**Calculated density, mean nearest-neighbour distance and band gap for crystals that contain boron**

Let's look at 8 crystals that contain boron. We use GPAW with MS2 to calculate their density, mean nearest-neighbour distance and band gap, and the table sums them up.

| crystal | structure | density (g/cm³) | mean nearest-neighbour distance (Å) | band gap (eV) |
|---|---|---|---|---|
| In3BP4 | P-43m | 4.660 | 2.237 | 0.7 |
| InB3As4 | P-43m | 5.491 | 2.195 | 0.2 |
| B2SbP | P-4m2 | 5.013 | 2.065 | 0.9 |
| GaB3P4 | P-43m | 3.417 | 2.052 | 0.8 |
| BaB6 | Pm-3m | 4.369 | 1.942 | 0.0 |
| SrB6 | Pm-3m | 3.471 | 1.894 | 0.0 |
| CaB6 | Pm-3m | 2.471 | 1.864 | 0.0 |
| GaB2SbN4 | Amm2 | 5.749 | 1.705 | 0.0 |

If we scan the mean nearest-neighbour distance column, In3BP4 comes out on top and GaB2SbN4 ends up at the bottom. If we compare any two crystals, the one with the larger mean nearest-neighbour distance most often has the larger band gap as well. Take In3BP4 and B2SbP. The mean nearest-neighbour distance of In3BP4 is larger, 2.237 Å against 2.065 Å, but its band gap, 0.7 eV, is smaller than that of B2SbP, 0.9 eV. In the series CaB6 1.864 Å, SrB6 1.894 Å, BaB6 1.942 Å, one element moves down its group, and the mean nearest-neighbour distance climbs at every step.